## A look at shear modulus, minimum optical phonon frequency and volume per atom in crystals of space group P3m1 that contain nitrogen

For 13 crystals of space group P3m1 that contain nitrogen, the shear modulus, minimum optical phonon frequency and volume per atom shown below come from calculations with SevenNet-l3i5, run in SevenNet 0.13.0.

| crystal | shear modulus (GPa) | min. optical phonon at Γ (cm⁻¹) | volume per atom (Å³) |
|---|---|---|---|
| CrW7N8 | 125.3 | 55.2 | 10.043 |
| HfTiTaN3 | 84.9 | 79.8 | 10.751 |
| TiTaN2 | 35.7 | 112.7 | 12.682 |
| Al2In4As3N3 | 17.1 | 28.8 | 20.084 |
| ZrTaNb2N4 | 146.7 | 92.5 | 11.154 |
| Hf2TiCN2 | 131.8 | 91.7 | 11.364 |
| YGaN2 | 31.4 | 113.1 | 15.161 |
| Zr3WMo2N6 | 98.2 | 55.7 | 11.331 |
| HfVCN | 115.8 | 180.5 | 10.560 |
| VWCN | 162.5 | 182.7 | 9.732 |
| ZrTi2Nb3N6 | 96.8 | 66.6 | 10.772 |
| MgGeN2 | 64.6 | 151.3 | 12.306 |
| Ta2NbCN2 | 159.4 | 94.0 | 11.200 |

VWCN tops the list for shear modulus with 162.5 GPa, while Al2In4As3N3 comes last with 17.1 GPa. Where the volume per atom is larger, the shear modulus is mostly lower. Hf2TiCN2 and HfTiTaN3 go against this tendency. Hf2TiCN2 has the larger volume per atom (11.364 Å³ against 10.751 Å³), yet its shear modulus is higher than that of HfTiTaN3: 131.8 GPa compared with 84.9 GPa. On average, the shear modulus comes to 142.4 GPa for the 4 crystals that contain carbon, and to 77.9 GPa for the rest.